**Elastic constant C11 and bulk modulus, computed for crystals of space group I-4m2**

This table lists elastic constant C11 and bulk modulus for 14 crystals of space group I-4m2, all calculated with MACE-MPA-0 in MACE.

| crystal | C11 (GPa) | bulk modulus (GPa) |
|---|---|---|
| AlB2N3 | 600 | 283.4 |
| ZrNbSi2O8 | 336 | 197.0 |
| YNbSiGeO8 | 333 | 192.2 |
| GaB2PN2 | 312 | 168.4 |
| HfCoPdSi2 | 239 | 187.3 |
| ZrCoMoSi2 | 197 | 177.0 |
| Ni3Pd3Sb2 | 190 | 141.2 |
| TaAl2Cu | 187 | 152.8 |
| Cu3Pd3Sb2 | 148 | 114.5 |
| AlIn2AsP2 | 123 | 71.7 |
| LaGa2FePt | 118 | 79.1 |
| Si2Sn | 112 | 71.1 |
| Cd3Te2S | 61 | 38.6 |
| RbMg2AsSe | 49 | 31.3 |

In most cases, a crystal with a higher elastic constant C11 also has a higher bulk modulus. It doesn't hold for GaB2PN2 compared with HfCoPdSi2. Its elastic constant C11 is higher (312 GPa against 239 GPa), yet its bulk modulus, at 168.4 GPa, is lower than that of HfCoPdSi2, at 187.3 GPa. AlB2N3 has the highest elastic constant C11 here, 600 GPa. At the other end is RbMg2AsSe, with 49 GPa.